## Calculated values of mean nearest-neighbour distance and density of states near the Fermi level across films with (001) faces that contain gallium

For 17 films with (001) faces that contain gallium, the mean nearest-neighbour distance and density of states near the Fermi level were calculated with PBE using VASP, and the results are collected in the table below.

| crystal | crystal structure | film | mean nearest-neighbour distance (Å) | DOS within 0.2 eV of the Fermi level (states/eV per atom) |
|---|---|---|---|---|
| AlGa2As3(001) | – | 8 Å, Ga at the surface | 2.6389 | 0.454 |
| GaHg(001) | P2_13 | 11.4 Å | 2.7749 | 0.312 |
| AlGaSn(001) | – | 9 Å, Sn at the surface | 2.8272 | 0.514 |
| LaGa2Bi3(001) | – | 10 Å, Ga at the surface | 3.1740 | 1.057 |
| Al3GaPt4(001) | – | 10 Å, Ga at the surface | 2.5610 | 0.280 |
| Al2Ga(001) | – | 9 Å, Al at the surface | 2.8439 | 0.442 |
| GaW4S8(001) | F-43m | 14.7 Å | 2.3382 | 0.479 |
| Ti3Al2Ga(001) | – | 14 Å, Al at the surface | 2.7794 | 1.095 |
| HfVGa(001) | – | 7 Å, Ga at the surface | 2.6584 | 0.678 |
| Ga2Co3NiAs2(001) | – | 9 Å, Ni at the surface | 2.3528 | 0.742 |
| Ga2FeCo3As2(001) | – | 9 Å, Fe at the surface | 2.3639 | 0.812 |
| Ti3AlGaSn(001) | – | 14 Å, Sn at the surface | 2.7642 | 0.872 |
| Ga2Ni3Sb2(001) | C2/m | 10.3 Å | 2.4292 | 0.430 |
| Ga2Fe5B3(001) | – | 7 Å, Ga at the surface | 2.0506 | 0.693 |
| AlGaCd(001) | – | 9 Å, Cd at the surface | 2.8614 | 0.361 |
| GaAu(001) | – | 10 Å, Ga at the surface | 2.6591 | 0.473 |
| Ga4Ni3(001) | C2/m | 4.6 Å | 2.3980 | 0.693 |

At 1.095 states/eV per atom, the density of states near the Fermi level of Ti3Al2Ga(001) is the highest in the set. At the other end, Al3GaPt4(001) has a density of states near the Fermi level of 0.280 states/eV per atom. Within this set, knowing the mean nearest-neighbour distance of a crystal says little about its density of states near the Fermi level. Although the mean nearest-neighbour distance of GaHg(001) (2.7749 Å) is close to that of Ti3AlGaSn(001) (2.7642 Å), their density of states near the Fermi level differs markedly: 0.312 states/eV per atom against 0.872 states/eV per atom.